Calculated minimum direct gaps for crystals of four elements

Below you'll find 10 crystals of four elements with their minimum direct gaps. These are calculated values. The method was HSEsol, run in VASP. The crystal structures had been relaxed beforehand with PBEsol, a different method from the one used here. The mean atomic mass is not a result of the calculations. It follows from the formula.

<table>
<tr><th>crystal</th><th>mean atomic mass (u)</th><th>minimum direct gap (eV)</th></tr>
<tr><td>GaIn4Sb2P3 (Cm)</td><td>86.54</td><td>0.2</td></tr>
<tr><td>HfSnSe2S2 (C2)</td><td>86.54</td><td>2.0</td></tr>
<tr><td>AlInSbAs (Pmm2)</td><td>84.62</td><td>0.8</td></tr>
<tr><td>HfTiPb2O6 (I4mm)</td><td>73.68</td><td>3.7</td></tr>
<tr><td>LaIn2BiO6 (P-3m1)</td><td>67.35</td><td>3.6</td></tr>
<tr><td>NaAsPI (P4mm)</td><td>63.95</td><td>1.9</td></tr>
<tr><td>BaZnSO (Cmcm)</td><td>62.69</td><td>3.7</td></tr>
<tr><td>Ba3SrSn4O12 (Pmm2)</td><td>58.32</td><td>2.8</td></tr>
<tr><td>La2MgTiO6 (R-3)</td><td>44.60</td><td>5.0</td></tr>
<tr><td>ScAlGa2N4 (P-42m)</td><td>33.43</td><td>4.2</td></tr>
</table>

For minimum direct gap, La2MgTiO6 is at the top with 5.0 eV. GaIn4Sb2P3 is at the bottom with 0.2 eV. Crystals with a larger minimum direct gap mostly have a lower mean atomic mass. It is a tendency, not a strict rule. HfTiPb2O6 and Ba3SrSn4O12 go against this. HfTiPb2O6 has the larger minimum direct gap, 3.7 eV against 2.8 eV. Yet its mean atomic mass is higher, 73.68 u against 58.32 u. The mean minimum direct gap is 3.8 eV for the 5 crystals that contain oxygen. It is 1.8 eV for all others.